**Table of lattice parameter b and mean nearest-neighbour distance for crystals of space group Pm that contain nitrogen**

The following lattice parameter b and mean nearest-neighbour distance of 7 crystals of space group Pm that contain nitrogen come from calculations I ran in SIESTA with PBEsol.

| crystal | b (Å) | mean nearest-neighbour distance (Å) |
|---|---|---|
| ZrSi4GeN8 | 3.0189 | 1.7702 |
| Ti3Si3N8 | 3.0466 | 1.7872 |
| Hf3Si3N8 | 3.1511 | 1.8235 |
| Zr3Si3N8 | 3.1601 | 1.8297 |
| HfSi2GeSn2N8 | 3.1903 | 1.8592 |
| AlGa2BiN4 | 3.2673 | 1.9726 |
| YAlGa2N4 | 3.3137 | 1.9523 |

At the top end of lattice parameter b is YAlGa2N4 with 3.3137 Å. At the bottom end is ZrSi4GeN8 with 3.0189 Å. I see a general tendency for mean nearest-neighbour distance and lattice parameter b to increase together. The tendency does not hold for AlGa2BiN4 and YAlGa2N4. Although AlGa2BiN4 has the larger mean nearest-neighbour distance, 1.9726 Å compared with 1.9523 Å, its lattice parameter b of 3.2673 Å is smaller than the 3.3137 Å of YAlGa2N4.